The table holds calculated densities of 12 crystals of space group I4/mmm that contain tantalum. Method: PBEsol. Program: VASP. No calculation is needed for the mean atomic mass. The formula gives it.

| crystal | mean atomic mass (u) | density (g/cm³) |
|---|---|---|
| TiTa2V2C5 | 57.17 | 9.5 |
| TaAu2 | 191.63 | 18.8 |
| TiTa2Nb2N5 | 66.56 | 10.7 |
| Hf6Ta | 178.84 | 14.2 |
| Zr2TaC2N | 66.90 | 9.4 |
| Hf2Ta3C5 | 95.99 | 14.0 |
| Sr4Ti2TaNbO12 | 45.60 | 6.1 |
| HfTa2Nb2N5 | 79.62 | 12.3 |
| BaTa2Bi2O9 | 75.80 | 9.3 |
| HfTa2O6 | 70.71 | 11.4 |
| TaWMo10 | 110.36 | 11.8 |
| ZrTa2Nb2N5 | 70.90 | 10.9 |

The density is highest for TaAu2 (18.8 g/cm³) and lowest for Sr4Ti2TaNbO12 (6.1 g/cm³). Where the density is higher, the mean atomic mass is mostly higher too.

TiTa2Nb2N5 and BaTa2Bi2O9 break the trend. The density is higher for TiTa2Nb2N5 (10.7 g/cm³) than for BaTa2Bi2O9 (9.3 g/cm³). The mean atomic mass is lower for TiTa2Nb2N5 (66.56 u) than for BaTa2Bi2O9 (75.80 u). Why is BaTa2Bi2O9 less dense than TiTa2Nb2N5, with heavier atoms? Its volume per atom is larger, 13.58 Å³ against 10.28 Å³. Since density is mean atomic mass over volume per atom, this fully explains it. Series with one element moving down a group: TiTa2Nb2N5 10.7 g/cm³, ZrTa2Nb2N5 10.9 g/cm³, HfTa2Nb2N5 12.3 g/cm³. The density rises at each step.